### Computed Poisson's ratio, transverse speed of sound, density and elastic constant C33 of selected crystals of space group P6_3/mmc

This section collects Poisson's ratio, transverse speed of sound, density and elastic constant C33 for 16 crystals of space group P6_3/mmc. All values are my own PET-MAD-S 1.6 results from UPET.

```json
[
  {"crystal": "ScAl3C3", "Poisson's ratio": 0.1621, "transverse speed of sound (km/s)": 6.36, "density (g/cm³)": 3.307, "C33 (GPa)": 287.6},
  {"crystal": "Ti2Al3C4", "Poisson's ratio": 0.1742, "transverse speed of sound (km/s)": 6.14, "density (g/cm³)": 3.846, "C33 (GPa)": 305.1},
  {"crystal": "Ti4SiC3", "Poisson's ratio": 0.2136, "transverse speed of sound (km/s)": 5.44, "density (g/cm³)": 4.560, "C33 (GPa)": 345.6},
  {"crystal": "LaAl3C3", "Poisson's ratio": 0.1778, "transverse speed of sound (km/s)": 5.03, "density (g/cm³)": 4.517, "C33 (GPa)": 299.5},
  {"crystal": "LuAl3C3", "Poisson's ratio": 0.1440, "transverse speed of sound (km/s)": 4.94, "density (g/cm³)": 5.737, "C33 (GPa)": 301.1},
  {"crystal": "Zr4SiC3", "Poisson's ratio": 0.2432, "transverse speed of sound (km/s)": 4.19, "density (g/cm³)": 6.030, "C33 (GPa)": 250.5},
  {"crystal": "CuScO2", "Poisson's ratio": 0.3397, "transverse speed of sound (km/s)": 3.37, "density (g/cm³)": 4.591, "C33 (GPa)": 411.3},
  {"crystal": "Al", "Poisson's ratio": 0.3358, "transverse speed of sound (km/s)": 3.37, "density (g/cm³)": 2.803, "C33 (GPa)": 137.2},
  {"crystal": "Hf4SiC3", "Poisson's ratio": 0.2277, "transverse speed of sound (km/s)": 3.26, "density (g/cm³)": 11.502, "C33 (GPa)": 287.7},
  {"crystal": "Ta4SiC3", "Poisson's ratio": 0.2826, "transverse speed of sound (km/s)": 2.89, "density (g/cm³)": 13.283, "C33 (GPa)": 354.3},
  {"crystal": "Ga2Mo", "Poisson's ratio": 0.3347, "transverse speed of sound (km/s)": 2.54, "density (g/cm³)": 7.907, "C33 (GPa)": 263.6},
  {"crystal": "Hf2SN2", "Poisson's ratio": 0.3366, "transverse speed of sound (km/s)": 2.52, "density (g/cm³)": 9.762, "C33 (GPa)": 275.8},
  {"crystal": "InCuO2", "Poisson's ratio": 0.3744, "transverse speed of sound (km/s)": 2.40, "density (g/cm³)": 6.400, "C33 (GPa)": 332.3},
  {"crystal": "NaCuSi", "Poisson's ratio": 0.3325, "transverse speed of sound (km/s)": 2.33, "density (g/cm³)": 3.100, "C33 (GPa)": 39.4},
  {"crystal": "Ag", "Poisson's ratio": 0.3364, "transverse speed of sound (km/s)": 1.73, "density (g/cm³)": 10.258, "C33 (GPa)": 137.7},
  {"crystal": "NaAuTe", "Poisson's ratio": 0.3523, "transverse speed of sound (km/s)": 1.26, "density (g/cm³)": 7.175, "C33 (GPa)": 31.2}
]
```

- At the top end of transverse speed of sound is ScAl3C3 with 6.36 km/s. At the bottom end is NaAuTe with 1.26 km/s.
- Crystals with a higher transverse speed of sound mostly have a lower Poisson's ratio.
- CuScO2 goes against this. Its transverse speed of sound is higher than that of NaCuSi (3.37 km/s against 2.33 km/s), yet its Poisson's ratio is higher (0.3397 against 0.3325).
- There is a further exception in my results. For Al I obtain a transverse speed of sound of 3.37 km/s and a Poisson's ratio of 0.3358, whereas for Ta4SiC3 the values are 2.89 km/s and 0.2826. So Al has the higher transverse speed of sound, yet its Poisson's ratio is higher than that of Ta4SiC3.
- The series Ti4SiC3 5.44 km/s, Zr4SiC3 4.19 km/s, Hf4SiC3 3.26 km/s changes only one element, down the group, and the transverse speed of sound decreases each time.
- Taking only the 8 crystals that contain carbon, the mean transverse speed of sound is 4.78 km/s, compared with 2.44 km/s for all other entries.